The table lists the maximum shift of a host atom and gap between filled and empty levels of 7 point defects in crystals that contain tungsten, calculated with GFN1-xTB in tblite 0.8.0.

```
crystal   crystal structure                                                                         defect  max. shift of a host atom (Å)  gap between filled and empty levels (eV)
W3MoS8                 Imm2                                      W vacancy (site 2 of 2), cell of 23 atoms                          0.352                                      0.34
WSe2               P6_3/mmc     F interstitial, +2.4% biaxial strain in the (0001) plane, cell of 25 atoms                          1.016                                      0.00
WMoSe2S2               P3m1                                             Se-on-W antisite, cell of 24 atoms                          0.128                                      0.32
WMo3S8                 Pmm2                                               W interstitial, cell of 25 atoms                          1.154                                      0.00
WMo3Se8                Pmm2                                               W interstitial, cell of 25 atoms                          1.296                                      0.00
WMoSe4                P-6m2  Se-on-Mo antisite, −1.2% biaxial strain in the (0001) plane, cell of 24 atoms                          0.134                                      0.02
WSeS                  P-6m2                               S-on-Se antisite (site 1 of 2), cell of 36 atoms                          0.034                                      1.10
```

The maximum shift of a host atom and the gap between filled and empty levels tend to move in opposite directions across the table. The tendency does not hold for the W vacancy in W3MoS8 and the Se-on-W antisite in WMoSe2S2: the maximum shift of a host atom of the W vacancy in W3MoS8 is larger (0.352 Å against 0.128 Å), but its gap between filled and empty levels, 0.34 eV, is larger than that of the Se-on-W antisite in WMoSe2S2, 0.32 eV. The 4 crystals that contain sulfur have a mean gap between filled and empty levels of 0.44 eV, the others one of 0.01 eV.